Outward shift of the neighbours and density of states near the Fermi level of point defects in crystals that contain silicon

In this section I turn to 9 point defects in crystals that contain silicon. Their outward shift of the neighbours and density of states near the Fermi level, as listed below, come from calculations with r2SCAN that I carried out in the unnamed code.

```json
[
  {"crystal": "WMoSi4", "crystal structure": "Cmmm", "defect": "W vacancy, cell of 47 atoms", "mean outward shift of neighbours (Å)": -0.05, "DOS within 0.4 eV of the Fermi level (states/eV per atom)": 0.1},
  {"crystal": "CoNi3Si8", "crystal structure": "Cmmm", "defect": "Ni vacancy (site 2 of 2), cell of 23 atoms", "mean outward shift of neighbours (Å)": -0.06, "DOS within 0.4 eV of the Fermi level (states/eV per atom)": 0.2},
  {"crystal": "WSiC2", "crystal structure": "P3m1", "defect": "Si-on-W antisite (site 2 of 3), cell of 48 atoms", "mean outward shift of neighbours (Å)": -0.16, "DOS within 0.4 eV of the Fermi level (states/eV per atom)": 0.3},
  {"crystal": "BaSi2", "crystal structure": "CdI2 type", "defect": "Ba-on-Si antisite, cell of 54 atoms", "mean outward shift of neighbours (Å)": 0.21, "DOS within 0.4 eV of the Fermi level (states/eV per atom)": 0.3},
  {"crystal": "Al7Si", "crystal structure": "P4/mmm", "defect": "Al-on-Si antisite, cell of 32 atoms", "mean outward shift of neighbours (Å)": 0.01, "DOS within 0.4 eV of the Fermi level (states/eV per atom)": 0.4},
  {"crystal": "TaNb2SiC4", "crystal structure": "P3m1", "defect": "Ta vacancy, cell of 31 atoms", "mean outward shift of neighbours (Å)": 0.09, "DOS within 0.4 eV of the Fermi level (states/eV per atom)": 0.4},
  {"crystal": "Sc4Ir7Si6", "crystal structure": "Im-3m", "defect": "Sc vacancy, cell of 33 atoms", "mean outward shift of neighbours (Å)": -0.05, "DOS within 0.4 eV of the Fermi level (states/eV per atom)": 0.4},
  {"crystal": "Ti2MoSi2", "crystal structure": "P4/mbm", "defect": "Mo vacancy, cell of 39 atoms", "mean outward shift of neighbours (Å)": -0.05, "DOS within 0.4 eV of the Fermi level (states/eV per atom)": 0.5},
  {"crystal": "Ti2SiGe", "crystal structure": "C2/m", "defect": "Ge vacancy, +2.4% biaxial strain in the (001) plane, cell of 35 atoms", "mean outward shift of neighbours (Å)": -0.07, "DOS within 0.4 eV of the Fermi level (states/eV per atom)": 0.6}
]
```

No crystal in the table exceeds the Ba-on-Si antisite in BaSi2 in outward shift of the neighbours (0.21 Å), and none falls below the Si-on-W antisite in WSiC2 (-0.16 Å). I can see no clear relation between outward shift of the neighbours and density of states near the Fermi level in this table.